### Mean nearest-neighbour distance, bulk modulus and band gap across crystals that contain sodium

Here we collect 11 crystals that contain sodium. For each, the mean nearest-neighbour distance, bulk modulus and band gap were calculated with AM05, using VASP 6.6.1.

```
crystal                mean nearest-neighbour distance (Å)  bulk modulus (GPa)  band gap (eV)
NaHO (P2_1/m)                                        1.424               22.59          2.998
NaCu2 (cubic Laves)                                  2.670               66.75          0.000
NaHO (Cmcm)                                          1.424               22.61          3.000
NaLi2AgSe2 (P-4m2)                                   2.717               37.05          1.262
NaBr (NiAs type)                                     3.033               18.00          3.592
NaLiSe (half-Heusler)                                2.800               27.57          2.570
NaBr (P6_3/mmc)                                      2.916               14.93          4.101
NaBr (rock salt)                                     3.000               18.98          4.143
NaPt2 (cubic Laves)                                  2.794              140.16          0.000
NaLi7 (Im-3m)                                        3.092               12.16          0.000
Na5Li3 (Im-3m)                                       3.411                9.35          0.000
```

Crystals with a higher bulk modulus mostly have a smaller mean nearest-neighbour distance, although this is a tendency rather than a strict rule. An exception appears with NaPt2 and NaHO (P2_1/m). The mean nearest-neighbour distance of NaPt2 is larger (2.794 Å, against 1.424 Å for NaHO (P2_1/m)), even though NaPt2 has the higher bulk modulus (140.16 GPa, against 22.59 GPa).